The 12 crystals of space group P3m1 considered here were each calculated with PBEsol, using VASP, and their minimum optical phonon frequency, elastic constant C44 and elastic constant C11 are collected in the table.

<table>
<tr><th>crystal</th><th>min. optical phonon at Γ (cm⁻¹)</th><th>C44 (GPa)</th><th>C11 (GPa)</th></tr>
<tr><td>WMoC</td><td>171</td><td>159.3</td><td>531</td></tr>
<tr><td>TaVN</td><td>169</td><td>114.4</td><td>486</td></tr>
<tr><td>Al3NiCuRu</td><td>129</td><td>39.7</td><td>302</td></tr>
<tr><td>VSiC2</td><td>109</td><td>64.1</td><td>379</td></tr>
<tr><td>YGaO3</td><td>102</td><td>61.7</td><td>249</td></tr>
<tr><td>Mg2AsCl</td><td>73</td><td>5.8</td><td>79</td></tr>
<tr><td>CsTiTlH6</td><td>60</td><td>11.6</td><td>41</td></tr>
<tr><td>CdSnPbSe3</td><td>55</td><td>29.9</td><td>92</td></tr>
<tr><td>ZnCd2TeS2</td><td>29</td><td>15.6</td><td>78</td></tr>
<tr><td>Cd2HgTe2S</td><td>22</td><td>12.1</td><td>68</td></tr>
<tr><td>Hg3SeS2</td><td>21</td><td>13.0</td><td>82</td></tr>
<tr><td>Cd3HgTe2S2</td><td>18</td><td>11.6</td><td>68</td></tr>
</table>

For most pairs of crystals in the table, the one with the higher elastic constant C11 also has the higher minimum optical phonon frequency. Hg3SeS2 and CsTiTlH6 go against this tendency. Hg3SeS2 has the higher elastic constant C11 of the two (82 GPa against 41 GPa). Yet its minimum optical phonon frequency is lower: 21 cm⁻¹ against 60 cm⁻¹. Among the crystals in the table, WMoC has the highest minimum optical phonon frequency, at 171 cm⁻¹, and Cd3HgTe2S2 has the lowest minimum optical phonon frequency, at 18 cm⁻¹.